Listed below are 6 crystals that contain germanium together with their elastic constant C44 and longitudinal speed of sound. Each value is the result of a PBEsol calculation performed in the unnamed code.

| crystal | C44 (GPa) | longitudinal speed of sound (km/s) |
|---|---|---|
| Mg2TiGeSe6 (R3) | 22.14 | 4.28 |
| Sc5GeTe4 (I4/m) | 26.19 | 4.60 |
| LaMg2Ge2 (P-3m1) | 30.90 | 4.55 |
| W5Ge3 (P6_3/mcm) | 69.32 | 4.85 |
| GeSnO4 (P-42_1m) | 105.11 | 7.25 |
| Ti3Ta3SiGe2 (P-62m) | 116.43 | 5.54 |

The highest elastic constant C44 in the table belongs to Ti3Ta3SiGe2 (116.43 GPa), the lowest to Mg2TiGeSe6 (22.14 GPa). A higher elastic constant C44 mostly goes together with a higher longitudinal speed of sound in this table. The tendency does not hold for LaMg2Ge2 and Sc5GeTe4: with 30.90 GPa the elastic constant C44 of LaMg2Ge2 is higher than the 26.19 GPa of Sc5GeTe4, while the longitudinal speed of sound of LaMg2Ge2, 4.55 km/s, is lower than that of Sc5GeTe4, 4.60 km/s.